### Formation energy, transverse speed of sound and Poisson's ratio across crystals that contain titanium

I ran MACE-MPA-0 calculations in MACE for 7 crystals that contain titanium. The table gives their formation energy, transverse speed of sound and Poisson's ratio.

```
crystal      structure  formation energy (eV/atom)  transverse speed of sound (km/s)  Poisson's ratio
ZrHfTi4N6           C2                       -1.74                             4.275             0.28
TiNbVN3           C2/m                       -1.23                             4.134             0.31
LiTiO2            R-3m                       -2.74                             3.810             0.28
TiTaNb2C4         P2/m                       -0.68                             4.800             0.24
Ti2Al3C4      P6_3/mmc                       -0.44                             5.787             0.26
Ti4Ni3PtSi4         Pm                       -0.89                             3.615             0.27
TiGa            P4/mmm                       -0.48                             3.387             0.26
```

- Crystals with a higher Poisson's ratio mostly have a lower formation energy. It is a tendency, not a strict rule.
- TiNbVN3 and LiTiO2 go against this. TiNbVN3 has the higher Poisson's ratio, 0.31 against 0.28. Yet its formation energy is higher, -1.23 eV/atom against -2.74 eV/atom.
- The highest formation energy belongs to Ti2Al3C4, with -0.44 eV/atom. The lowest belongs to LiTiO2, with -2.74 eV/atom.